## Calculated change in volume per atom, distance to the site's neighbours and density of states near the Fermi level of point defects in crystals that contain tin

We calculated the change in volume per atom, distance to the site's neighbours and density of states near the Fermi level of 12 point defects in crystals that contain tin with HSE06, using the unnamed plane-wave code. The values are collected below.

| crystal | crystal structure | defect | change in volume (%) | mean distance to neighbours (Å) | DOS within 0.4 eV of the Fermi level (states/eV per atom) |
|---|---|---|---|---|---|
| CaRu4Sn6 | I-42m | Al-doped, cell of 33 atoms | −0.818 | 2.6333 | 0.5 |
| CuSn | NiAs type | Ga-doped, cell of 32 atoms | −1.279 | 2.6432 | 0.2 |
| Sn | diamond | 12.5% Fe | −4.546 | 2.6905 | 0.3 |
| Pd5SnP | P4/mmm | Ge-doped, cell of 28 atoms | −1.015 | 2.8024 | 0.3 |
| ZrHfSn | P-62m | Nb-doped, cell of 27 atoms | −0.698 | 2.8085 | 0.4 |
| Mo3Sn | Pm-3n | In-doped, cell of 32 atoms | −0.084 | 2.8318 | 0.5 |
| AuSn | NiAs type | 25% Ga | 1.408 | 2.8548 | 0.3 |
| Ti2Sn | P6_3/mmc | 25% Sb | −0.212 | 2.9018 | 0.6 |
| CoSn2 | I4/mcm | 25% Sb | 0.292 | 3.1215 | 0.4 |
| Ti5Sn3 | P6_3/mcm | Hf-doped, cell of 32 atoms | 0.739 | 3.2201 | 0.5 |
| TaSn2 | I4/mcm | Al-doped, cell of 24 atoms | 0.472 | 3.3523 | 0.4 |
| Ba5Ga5Sn | P-6m2 | Sr-doped, cell of 33 atoms | −0.724 | 3.5574 | 0.3 |

The distance to the site's neighbours mostly follows the change in volume per atom. A crystal whose change in volume per atom is larger usually also has a larger distance to the site's neighbours. An exception appears with AuSn with 25% Ga, whose change in volume per atom of 1.408 % exceeds that of Sr-doped Ba5Ga5Sn (−0.724 %). Its distance to the site's neighbours, 2.8548 Å, is nevertheless smaller than that of Sr-doped Ba5Ga5Sn, 3.5574 Å. The largest change in volume per atom in the table belongs to AuSn with 25% Ga (1.408 %), the smallest to Sn with 12.5% Fe (−4.546 %).